With PET-OMAD-S in UPET, the density, formation energy and volume per atom were calculated for 15 crystals that contain gallium. The results are listed in the table. The column of mean atomic mass comes from the formula, not from the calculations.

| crystal | structure | mean atomic mass (u) | density (g/cm³) | formation energy (eV/atom) | volume per atom (Å³) |
|---|---|---|---|---|---|
| GaIn2SbAs4 | I-4 | 90 | 5.303 | -0.007 | 28.2 |
| Ga2AsN | R3m | 57 | 5.701 | -0.117 | 16.6 |
| GaAlAs2 | R-3m | 62 | 5.555 | -0.126 | 18.4 |
| GaIn3Sb2As2 | P-4m2 | 101 | 5.614 | -0.137 | 29.9 |
| Ga3Sb2As | I-4m2 | 88 | 5.509 | -0.168 | 26.5 |
| Ga3As2N | Cm | 62 | 5.643 | -0.195 | 18.3 |
| Ga4SbAs3 | Cm | 78 | 5.389 | -0.248 | 24.1 |
| AlGaIn4N6 | P3m1 | 53 | 6.343 | -0.282 | 14.0 |
| AlGa7As6P2 | Cm | 64 | 4.829 | -0.344 | 22.1 |
| Al3Ga2As5 | R3m | 60 | 4.327 | -0.382 | 22.8 |
| Hf4ZnGa6Ag | C2/m | 109 | 10.936 | -0.390 | 16.5 |
| GaCuSeS | P-4 | 61 | 5.122 | -0.530 | 19.8 |
| YAlGa2N4 | P2/m | 39 | 6.176 | -0.748 | 10.5 |
| AlGa4N5 | I-4m2 | 38 | 5.572 | -0.779 | 11.2 |
| Sc2Ga2InN5 | C2/m | 41 | 6.369 | -0.826 | 10.8 |

The density ranges from 4.327 g/cm³ for Al3Ga2As5 to 10.936 g/cm³ for Hf4ZnGa6Ag. When the crystals are compared, a higher density is usually matched by a smaller volume per atom. Against this tendency, the volume per atom of GaIn3Sb2As2 (29.9 Å³) is larger than that of GaCuSeS (19.8 Å³), although GaIn3Sb2As2 has a higher density (5.614 g/cm³ against 5.122 g/cm³). GaIn3Sb2As2 is denser than GaCuSeS, although its volume per atom is larger. This is explained by the mass of its atoms. Their mean mass is 101 u, against 61 u for GaCuSeS. Since density is mean atomic mass divided by volume per atom, the heavier atoms account for the difference. The tendency is likewise broken by GaIn2SbAs4 and Al3Ga2As5. For GaIn2SbAs4, a density of 5.303 g/cm³ is obtained. For Al3Ga2As5, 4.327 g/cm³ is obtained. So GaIn2SbAs4 has the higher density. Its volume per atom of 28.2 Å³ is still larger than that of Al3Ga2As5 (22.8 Å³). Why is GaIn2SbAs4 denser than Al3Ga2As5 despite a larger volume per atom? The mean atomic mass is 90 u for GaIn2SbAs4 and 60 u for Al3Ga2As5. Density equals this mass divided by the volume per atom, so the higher mass of GaIn2SbAs4 explains the result. Nearly equal density does not mean equal volume per atom here. Ga2AsN has 5.701 g/cm³ and 16.6 Å³. GaIn3Sb2As2 has 5.614 g/cm³ and 29.9 Å³. The crystals that contain arsenic number 9. A mean density of 5.319 g/cm³ is found for them, against 6.753 g/cm³ for the rest.